**Calculated values of elastic constant C12, elastic constant C11, density and minimum optical phonon frequency for crystals that contain ruthenium**

The table below lists the elastic constant C12, elastic constant C11, density and minimum optical phonon frequency of 9 crystals that contain ruthenium. All values were calculated with PET-OMat-S in UPET.

| crystal | structure | C12 (GPa) | C11 (GPa) | density (g/cm³) | min. optical phonon at Γ (cm⁻¹) |
|---|---|---|---|---|---|
| TiAgRu2 | I-4m2 | 197 | 231.04 | 9.92 | 69.43 |
| RuWN2 | P3m1 | 147 | 291.28 | 11.26 | 68.23 |
| Mn3RuTe8 | R-3 | 57 | 200.04 | 8.21 | 73.14 |
| RuSi2 | fluorite | 145 | 214.76 | 5.70 | 270.81 |
| MgRuAs2 | R3m | 95 | 55.70 | 4.83 | 22.61 |
| Ru3Ge2 | P-6m2 | 218 | 227.72 | 9.43 | -104.71 |
| VCo4Ru5 | P4/mmm | 255 | 208.22 | 10.29 | 73.77 |
| Al3PtRu2 | P4/mmm | 161 | 285.69 | 9.56 | 85.22 |
| NiPd2RuSi2 | P3m1 | 283 | 210.91 | 8.79 | 87.05 |

As a rule, a higher elastic constant C11 goes with a higher density, though the rule need not hold for every pair. Compare Ru3Ge2 with VCo4Ru5. The elastic constant C11 is 227.72 GPa for Ru3Ge2 and 208.22 GPa for VCo4Ru5. The density, however, is 9.43 g/cm³ for Ru3Ge2 and 10.29 g/cm³ for VCo4Ru5, so it is lower for Ru3Ge2. The elastic constant C11 hardly separates RuSi2 (214.76 GPa) from NiPd2RuSi2 (210.91 GPa). The density does, with 5.70 g/cm³ against 8.79 g/cm³. By convention, the table reports imaginary phonon frequencies with a negative sign. Any negative entry therefore marks the structure as unstable in this form.